# Crystals of space group P3m1: elastic constant C11 and c-axis product of resistivity and mean free path

The table below lists the elastic constant C11 and c-axis product of resistivity and mean free path of 13 crystals of space group P3m1, calculated with r2SCAN in the unnamed code.

```
crystal   C11 (GPa)  c-axis product of resistivity and mean free path (×10⁻¹⁶ Ω m²)
Cu2AuSn        98.8                                                            8.75
InAuPdSn      112.7                                                           12.24
TiAl2Rh       185.1                                                           13.65
Al3NiCu       248.0                                                           18.54
TiTaMoP3      265.2                                                           25.36
AlRh          269.3                                                           20.83
TaSiC2        394.0                                                           14.98
HfWN          447.8                                                           12.31
TiWN          487.3                                                            9.14
Hf2TiCN2      492.0                                                           14.29
Zr2TaC2N      496.2                                                           16.67
WMoB          504.3                                                            7.81
Ta3WC2        508.7                                                           14.27
```

At 508.7 GPa, the elastic constant C11 of Ta3WC2 is the highest listed here. The lowest value, 98.8 GPa, is that of Cu2AuSn. In this table, the elastic constant C11 and the c-axis product of resistivity and mean free path show no clear relation to each other. For the 4 crystals in the table that contain tungsten, the mean elastic constant C11 comes to 487.0 GPa. The remaining crystals have a mean of 284.6 GPa. Although their elastic constants C11 are close (487.3 GPa for TiWN, 496.2 GPa for Zr2TaC2N), the c-axis products of resistivity and mean free path of TiWN and Zr2TaC2N differ clearly: 9.14 ×10⁻¹⁶ Ω m² against 16.67 ×10⁻¹⁶ Ω m².